Listed below are 8 films that contain oxygen with their ionisation energy, electron affinity and minimum direct gap. All values were computed with LDA+U using SIESTA. Prior to the calculations, each structure was relaxed using PBEsol.

```
crystal         crystal structure    film  ionisation energy (eV)  electron affinity (eV)  minimum direct gap (eV)
HfTiO4(001)                  P2_1  10.2 Å                   4.376                   1.474                     2.90
Cu2O(111)                   Pn-3m   7.3 Å                   5.482                   4.550                     0.93
Sr2ZrTiO6(100)               I4/m  11.2 Å                   6.182                   2.921                     3.29
TiO2(001)                    Pbcn   7.3 Å                   6.684                   4.285                     2.40
MgTiO3(11-20)                 R-3  10.1 Å                   6.969                   3.775                     3.20
TaVO5(010)                 P2_1/m   5.6 Å                   6.989                   4.849                     2.30
TiGeO4(010)                  Cmmm   9.6 Å                   7.579                   6.567                     1.01
YVO4(110)                I4_1/amd   5.0 Å                   7.645                   4.403                     3.24
```

- A larger minimum direct gap generally goes with a smaller electron affinity.
- YVO4(110) and HfTiO4(001) depart from this. YVO4(110) has the larger minimum direct gap (3.24 eV against 2.90 eV), yet its electron affinity is larger (4.403 eV against 1.474 eV).
- At the two ends of the range in minimum direct gap stand Sr2ZrTiO6(100), with 3.29 eV, and Cu2O(111), with 0.93 eV.